Listed are 10 crystals of space group Pm that contain phosphorus. For each, mean nearest-neighbour distance, band gap and lattice parameter b were calculated with PBEsol, using SIESTA 5.4.2.

| crystal | mean nearest-neighbour distance (Å) | band gap (eV) | b (Å) |
|---|---|---|---|
| GaIn3P4 | 2.4635 | 0.7 | 4.08 |
| GaInP2 | 2.4270 | 0.8 | 4.02 |
| AlGa3As3P | 2.4212 | 1.0 | 3.99 |
| ScAl2GaP4 | 2.3937 | 1.4 | 3.92 |
| ScAl4Ga2InP8 | 2.3925 | 1.0 | 3.93 |
| Al3Ga4InP8 | 2.3808 | 1.4 | 3.91 |
| In3P2N | 2.3363 | 0.0 | 3.97 |
| SiGe5P8 | 2.3337 | 0.0 | 3.76 |
| Si5GeP8 | 2.2559 | 0.0 | 3.61 |
| AlIn2P2N | 2.2418 | 0.0 | 3.83 |

Among the crystals listed, mean nearest-neighbour distance is largest for GaIn3P4 and smallest for AlIn2P2N, with 2.4635 Å and 2.2418 Å respectively. A larger lattice parameter b mostly goes with a larger mean nearest-neighbour distance. The tendency does not hold for In3P2N compared with ScAl2GaP4. Although In3P2N has the larger lattice parameter b (3.97 Å, against 3.92 Å for ScAl2GaP4), its mean nearest-neighbour distance of 2.3363 Å is smaller than the 2.3937 Å of ScAl2GaP4.